The following table gives 19 crystals that contain palladium together with their elastic constant C33, elastic constant C11, elastic constant C12 and volume per atom, as obtained from MACE-MPA-0 calculations run in MACE 0.3.16.

```
crystal,structure,C33 (GPa),C11 (GPa),C12 (GPa),volume per atom (Å³)
CoNiPd,I4mm,260.5,313.8,89,12.580
Fe6CoPd5,P4/mmm,231.6,221.2,135,13.626
Co3Ni4Pd8Pt,R3m,312.3,296.2,134,13.704
Co3Pd3PtW,P-4m2,309.2,270.6,190,13.739
Fe6Pd5Pt,P4/mmm,232.2,307.4,78,14.041
Co4Ag3Pd,R-3m,220.6,264.1,134,14.304
FePdIr6,P4/mmm,494.1,490.9,240,14.311
CaPd4O8,R-3m,80.0,95.2,174,14.314
Fe5Pd3Pt2,R-3m,266.8,228.1,162,14.385
TiCo2PdSi8,P4/mmm,211.1,189.2,94,14.493
FePd3Pt4,P-4m2,280.5,279.8,191,15.147
VPd4Ge,P-6m2,236.6,206.9,163,15.149
Ti2ZnPd,P4/mmm,159.2,123.4,133,15.750
PdMoGe,P4/nmm,254.1,138.6,143,15.774
ScPdSi,P-62m,176.2,199.9,68,16.564
AgAuPd2Ge2,P3m1,72.1,109.9,127,17.000
Zr3Al3Cu2Pd,P-62m,164.1,170.7,66,17.223
In2AgAuPd2,P3m1,160.9,154.6,98,18.029
PrPd2Sb2,I4/mmm,122.8,100.5,66,23.002
```

If you sort the table by elastic constant C11, you will find that a higher elastic constant C11 generally means a smaller volume per atom. One exception is worth pointing out: ScPdSi has a higher elastic constant C11 than CaPd4O8 (199.9 GPa against 95.2 GPa), but its volume per atom is larger, 16.564 Å³ compared with 14.314 Å³. We see a further exception when FePdIr6 is compared with Fe6CoPd5. Here FePdIr6 has the higher elastic constant C11, 490.9 GPa against 221.2 GPa for Fe6CoPd5. Its volume per atom, however, is larger: 14.311 Å³ for FePdIr6 and 13.626 Å³ for Fe6CoPd5. Of all the crystals in the table, PrPd2Sb2 has the largest volume per atom, at 23.002 Å³, and CoNiPd the smallest volume per atom, at 12.580 Å³.